Calculated transverse speed of sound and estimated Vickers hardness for crystals of space group I-4m2

For 13 crystals of space group I-4m2 we calculated the transverse speed of sound and estimated Vickers hardness with PET-MAD-S 1.6, using UPET, and the results are collected in the table below.

\begin{tabular}{lrr}
\hline
crystal & transverse speed of sound (km/s) & estimated Vickers hardness (GPa) \\
\hline
AlIn2Sb2As & 2.1 & 3.46 \\
Ga2InP3 & 3.1 & 6.47 \\
GaIn2Sb3 & 2.1 & 3.58 \\
AlB2P3 & 5.9 & 14.44 \\
AlB2N3 & 8.2 & 34.75 \\
In5SbAs2P2 & 2.2 & 3.79 \\
AlB2As3 & 4.1 & 11.66 \\
Ga5Sb4As & 2.4 & 4.87 \\
GaB2P3 & 5.4 & 15.80 \\
Si4GeC5 & 6.7 & 25.83 \\
In5Sb4As & 2.0 & 3.35 \\
B3PN2 & 7.9 & 31.76 \\
AlIn2P3 & 3.0 & 5.41 \\
\hline
\end{tabular}

On the whole, crystals with a higher transverse speed of sound also tend to have a higher estimated Vickers hardness, although the trend is not without exceptions. A counterexample is AlB2P3, whose transverse speed of sound (5.9 km/s) is higher than that of GaB2P3 (5.4 km/s) but whose estimated Vickers hardness (14.44 GPa) is lower than the value for GaB2P3 (15.80 GPa). The 6 crystals that contain indium have a mean transverse speed of sound of 2.4 km/s, compared with 5.8 km/s for the others.